Calculations with r2SCAN in GPAW give the effective electron mass, effective hole mass and minimum direct gap of the 12 crystals of four elements listed in the table below. The mean atomic mass needs no calculation of this kind, since the formula determines it.

| crystal | electron mass (mₑ) | hole mass (mₑ) | minimum direct gap (eV) | mean atomic mass (u) |
|---|---|---|---|---|
| TiZnCu2Se4 (I-42m) | 1.185 | 1.560 | 0.8 | 70 |
| CsPbBr2Cl (P4/mmm) | 0.228 | 0.184 | 2.0 | 107 |
| Ca2ZrHfO6 (Fm-3m) | 0.527 | 1.294 | 4.1 | 45 |
| La2TaNbO8 (P2) | 2.435 | 1.940 | 4.2 | 57 |
| Sc2AlInN4 (P4mm) | 0.312 | 0.598 | 0.8 | 36 |
| Al2In3As3P2 (Cm) | 0.094 | 0.206 | 1.3 | 69 |
| Y2Tl2S3O (Pm) | 0.652 | 0.450 | 2.1 | 87 |
| ZnCdHg2Te4 (Pmm2) | 0.040 | 0.102 | 0.4 | 136 |
| MgSc2PbO6 (Imm2) | 0.463 | 1.232 | 1.0 | 42 |
| Al3Ga3SbAs5 (Cm) | 0.122 | 0.197 | 1.0 | 66 |
| Si5Ge2SnC4 (R3) | 0.365 | 0.396 | 1.0 | 38 |
| Ba3ZrTi2O9 (P4/mmm) | 0.707 | 1.276 | 2.4 | 50 |

A larger effective hole mass mostly goes together with a larger effective electron mass in this table, although some crystals depart from this. Exceptions exist, and Al2In3As3P2 and CsPbBr2Cl provide one. Although Al2In3As3P2 has the larger effective hole mass of the two, 0.206 mₑ against 0.184 mₑ, its effective electron mass of 0.094 mₑ is smaller than that of CsPbBr2Cl, 0.228 mₑ. Another departure concerns MgSc2PbO6 and Y2Tl2S3O. Although MgSc2PbO6 has the larger effective hole mass of the two, 1.232 mₑ as opposed to 0.450 mₑ, it shows the smaller effective electron mass: 0.463 mₑ against 0.652 mₑ for Y2Tl2S3O.